The table gives minimum optical phonon frequency and band gap for 9 crystals that contain fluorine, calculated with PBEsol in VASP.

| crystal | structure | min. optical phonon at Γ (cm⁻¹) | band gap (eV) |
|---|---|---|---|
| Be3CdF8 | C2/m | -366.58 | 5.194 |
| CsCdCO3F | P-6m2 | -293.98 | 1.400 |
| K2NaRhF6 | Fm-3m | -59.95 | 1.954 |
| Rb2SnF6 | Fm-3m | -39.96 | 5.525 |
| AlTlF4 | P4/mmm | 10.14 | 4.151 |
| CaZrF6 | Fm-3m | 26.17 | 6.976 |
| MnNiF4 | Cmmm | 65.73 | 0.515 |
| BaSrNF | R3m | 81.28 | 1.497 |
| KZnF3 | cubic perovskite | 120.23 | 3.623 |

No clear pattern links the minimum optical phonon frequency to the band gap among these crystals. Of the crystals listed, CaZrF6 has the largest band gap (6.976 eV). The smallest belongs to MnNiF4 (0.515 eV). Any negative value among the phonon frequencies marks an imaginary mode, and so an unstable structure in this form. Not all of these crystals need be possible to make. Some of them exist only on paper, and calculations like these cannot tell which.